## Table of shear modulus and Debye temperature for crystals of three elements

Calculations with LDA in GPAW provided the shear modulus and Debye temperature of the 8 crystals of three elements listed here.

| crystal | structure | shear modulus (GPa) | elastic Debye temperature (K) |
|---|---|---|---|
| TiAl2B6 | R-3m | 154.1 | 1047.70 |
| Zr4PN3 | Pm-3m | 138.8 | 626.76 |
| BaGeO3 | cubic perovskite | 131.0 | 612.89 |
| Al2NiCu | P4/mmm | 72.9 | 501.93 |
| KYO2 | R-3m | 59.5 | 491.52 |
| Mg2SnS3 | P-3m1 | 42.1 | 411.34 |
| CdHgS2 | P-4m2 | 17.3 | 190.25 |
| HgCdTe2 | P-4m2 | 15.3 | 152.88 |

Ordered by Debye temperature, the crystals fall in exactly the same sequence as when ordered by shear modulus, with no exception. Among these crystals, the shear modulus is highest for TiAl2B6, at 154.1 GPa, and lowest for HgCdTe2, at 15.3 GPa.